We ran PET-OMat-S calculations in UPET 0.3.1 on 16 point defects in crystals that contain silicon, and what you see in the table are the resulting substitution energy, change in volume per atom and distance to the site's neighbours.

<table>
<tr><th>crystal</th><th>crystal structure</th><th>defect</th><th>substitution energy (eV)</th><th>change in volume (%)</th><th>mean distance to neighbours (Å)</th></tr>
<tr><td>SiO2</td><td>P4_2/mnm</td><td>Re-doped, cell of 48 atoms</td><td>6.0</td><td>2.7</td><td>1.97</td></tr>
<tr><td>Si3Ge3N8</td><td>R3</td><td>Bi-doped, cell of 28 atoms</td><td>5.8</td><td>6.1</td><td>2.21</td></tr>
<tr><td>Mg2TiSiO6</td><td>R3</td><td>In-doped, cell of 40 atoms</td><td>6.1</td><td>1.9</td><td>2.17</td></tr>
<tr><td>NbSiC2</td><td>P6_3mc</td><td>Ta-doped, cell of 32 atoms</td><td>-0.2</td><td>-0.1</td><td>2.09</td></tr>
<tr><td>Si5Ge8Sn3</td><td>Pmm2</td><td>V-doped, cell of 32 atoms</td><td>1.7</td><td>0.5</td><td>2.48</td></tr>
<tr><td>ZrSiC2</td><td>P6_3mc</td><td>Ta-doped, cell of 32 atoms</td><td>0.0</td><td>-1.1</td><td>2.04</td></tr>
<tr><td>SiGeO4</td><td>Cmmm</td><td>Ag-doped, cell of 24 atoms</td><td>9.7</td><td>6.2</td><td>2.03</td></tr>
<tr><td>Zr2Ti2Si3Ge</td><td>Pm</td><td>Sb-doped, cell of 32 atoms</td><td>1.3</td><td>2.0</td><td>2.83</td></tr>
<tr><td>Si5Ge5C2</td><td>Pm</td><td>Ga-doped, cell of 48 atoms</td><td>0.4</td><td>-0.1</td><td>2.35</td></tr>
<tr><td>NbSi2C3</td><td>P3m1</td><td>B-doped, cell of 24 atoms</td><td>1.2</td><td>1.5</td><td>2.05</td></tr>
<tr><td>Si5Ge7</td><td>P3m1</td><td>Al-doped, cell of 36 atoms</td><td>0.2</td><td>0.6</td><td>2.48</td></tr>
<tr><td>Pt3IrSi4</td><td>Pm</td><td>Co-doped, cell of 32 atoms</td><td>0.5</td><td>-1.1</td><td>2.59</td></tr>
<tr><td>Si9Ge</td><td>R3m</td><td>Mg-doped, cell of 40 atoms</td><td>2.1</td><td>1.5</td><td>2.57</td></tr>
<tr><td>SiGe</td><td>P-3m1</td><td>Sb-doped, cell of 36 atoms</td><td>0.6</td><td>1.8</td><td>2.63</td></tr>
<tr><td>SiGe2Sn</td><td>P3m1</td><td>Bi-doped, cell of 32 atoms</td><td>0.7</td><td>1.2</td><td>2.75</td></tr>
<tr><td>Si4Ge2SnC3</td><td>P3m1</td><td>N-doped, cell of 30 atoms</td><td>-0.5</td><td>0.2</td><td>1.84</td></tr>
</table>

- There's a tendency here. Where the substitution energy is higher, the change in volume per atom is usually larger as well.
- If you compare V-doped Si5Ge8Sn3 with Sb-doped SiGe, it goes against the trend. V-doped Si5Ge8Sn3 has the higher substitution energy (1.7 eV against 0.6 eV), and still its change in volume per atom (0.5 %) is smaller than that of Sb-doped SiGe (1.8 %).
- For the change in volume per atom, the 3 crystals that contain oxygen give a mean of 3.6 %, and all the others a mean of 1.0 %.

So the defects are taken as neutral, and each energy refers to atoms being exchanged with the pure elements.